Listed below are the minimum direct gap, formation energy and shear modulus of 10 crystals of space group Fd-3m. The numbers come from calculations with PBEsol as the method and the unnamed code as the code.

| crystal | minimum direct gap (eV) | formation energy (eV/atom) | shear modulus (GPa) |
|---|---|---|---|
| Lu2Ti2O7 | 2.63 | -3.37 | 105.85 |
| Lu2Ge2O7 | 3.64 | -2.68 | 123.62 |
| Sr2NF | 1.45 | -1.92 | 37.98 |
| Si2Sb2O7 | 2.53 | -1.91 | 94.74 |
| Sn2Sb2O7 | 2.26 | -1.43 | 74.17 |
| Lu2Sn2O7 | 2.71 | -2.61 | 98.52 |
| Hf2Sb2O7 | 2.16 | -2.34 | 76.98 |
| Sc2Zr2O7 | 1.74 | -3.32 | 81.87 |
| Ti2Sb2O7 | 1.93 | -2.19 | 77.92 |
| Lu2Hf2O7 | 2.48 | -3.51 | 97.70 |

No crystal here exceeds Lu2Ge2O7 in shear modulus, which reaches 123.62 GPa, and none falls below Sr2NF, which comes to 37.98 GPa. The minimum direct gap and the shear modulus move mostly in the same direction: a larger minimum direct gap usually goes with a higher shear modulus. The minimum direct gap of Sn2Sb2O7 is larger than that of Sc2Zr2O7, 2.26 eV compared with 1.74 eV, and still its shear modulus is lower: 74.17 GPa for Sn2Sb2O7, 81.87 GPa for Sc2Zr2O7. Averaged over the 4 crystals that contain lutetium, the shear modulus is 106.42 GPa, and over the remaining ones it is 73.94 GPa.